The mean nearest-neighbour distance, work function, density of states near the Fermi level and surface energy of 10 films with (10-10) faces were determined by r2SCAN calculations in VASP and are presented below.

| crystal | crystal structure | film | mean nearest-neighbour distance (Å) | work function (eV) | DOS within 0.2 eV of the Fermi level (states/eV per atom) | surface energy (J/m²) |
|---|---|---|---|---|---|---|
| YOs2(10-10) | P6_3/mmc | 4.5 Å | 2.65 | 3.1 | 1.3 | 2.2 |
| CaCdPb(10-10) | P-62m | 20.0 Å | 3.09 | 3.2 | 0.2 | 0.8 |
| YMgTl(10-10) | P-62m | 19.4 Å | 3.01 | 3.4 | 0.4 | 1.3 |
| NbN(10-10) | NiAs type | 5.1 Å | 2.14 | 3.6 | 0.7 | 2.3 |
| ScAgGe(10-10) | P-62m | 7.9 Å | 2.68 | 3.7 | 0.5 | 1.4 |
| HfAl2(10-10) | P6_3/mmc | 9.0 Å | 2.71 | 3.9 | 0.4 | 1.9 |
| IrRu(10-10) | P-3m1 | 7.0 Å | 2.60 | 5.1 | 1.2 | 2.9 |
| Pt2Si(10-10) | P-62m | 22.5 Å | 2.40 | 5.2 | 0.2 | 1.5 |
| PdIr5(10-10) | P-3m1 | 9.4 Å | 2.65 | 5.3 | 1.1 | 2.8 |
| LiC6(10-10) | P6/mmm | 3.7 Å | 1.46 | 6.4 | 0.2 | 3.8 |

- A higher surface energy is, for the most part, accompanied by a smaller mean nearest-neighbour distance.
- This tendency is not without exceptions. Although PdIr5(10-10) has the higher surface energy (2.8 J/m² against 1.5 J/m² for Pt2Si(10-10)), its mean nearest-neighbour distance of 2.65 Å is larger than that of Pt2Si(10-10), 2.40 Å.
- The surface energy ranges from 0.8 J/m² for CaCdPb(10-10) to 3.8 J/m² for LiC6(10-10).